**Band gap and mean nearest-neighbour distance of single layers**

For 8 single layers, we calculated band gap and mean nearest-neighbour distance with LDA in VASP 6.6.1. The results are in the table.

```
crystal    band gap (eV)  mean nearest-neighbour distance (Å)
WSnSe4              0.00                                2.543
Bi3O4               0.00                                2.344
PtSnTe2S2           0.00                                2.524
SnBi2Te4            0.68                                3.061
WMoO6               0.99                                1.777
W3TeS5              1.81                                2.420
WSeS                1.82                                2.432
CdCl2               3.94                                2.601
```

Sorted by mean nearest-neighbour distance, the crystals show no clear pattern in band gap. The mean band gap is 0.23 eV for the 3 crystals that contain tin and 1.71 eV for the rest.